For 11 crystals of three elements I ran PET-OMAD-S calculations in UPET to get the transverse speed of sound, formation energy and shear modulus. The values are in the table. Mean atomic masses follow from the formulas alone.

| crystal | transverse speed of sound (km/s) | formation energy (eV/atom) | shear modulus (GPa) | mean atomic mass (u) |
|---|---|---|---|---|
| Zr2AlB6 (R-3m) | 5.803 | −0.6982 | 177 | 30.5 |
| TaVC2 (P-6m2) | 3.693 | −0.4920 | 148 | 64.0 |
| ZrNbN2 (P-3m1) | 4.045 | −1.5712 | 130 | 53.0 |
| TiTa4Mo5 (P4/mmm) | 1.804 | −0.1421 | 42 | 125.1 |
| Ga2InSb3 (P3m1) | 2.018 | −0.0909 | 23 | 103.3 |
| Ga2HgTe4 (I-4) | 1.631 | −0.2602 | 17 | 121.5 |
| ZnCu3S4 (P-43m) | 1.855 | −0.3373 | 16 | 48.0 |
| Mg3TeS2 (P3m1) | 2.297 | −1.1715 | 15 | 44.1 |
| Ba4I5Cl3 (Pm) | 1.432 | −2.1925 | 10 | 107.5 |
| Tl3SbSe3 (R3m) | 1.046 | −0.2959 | 9 | 138.8 |
| Cs3KI4 (Pm-3m) | 1.048 | −1.6305 | 4 | 118.2 |

As a rough rule, a higher shear modulus comes with a higher transverse speed of sound in these crystals. TiTa4Mo5 and Mg3TeS2 do not fit the trend: shear modulus 42 GPa against 15 GPa, yet transverse speed of sound 1.804 km/s against 2.297 km/s, so the transverse speed of sound of TiTa4Mo5 is lower. The shear modulus of Zr2AlB6, 177 GPa, is the highest shear modulus here, while that of Cs3KI4, 4 GPa, is the lowest shear modulus.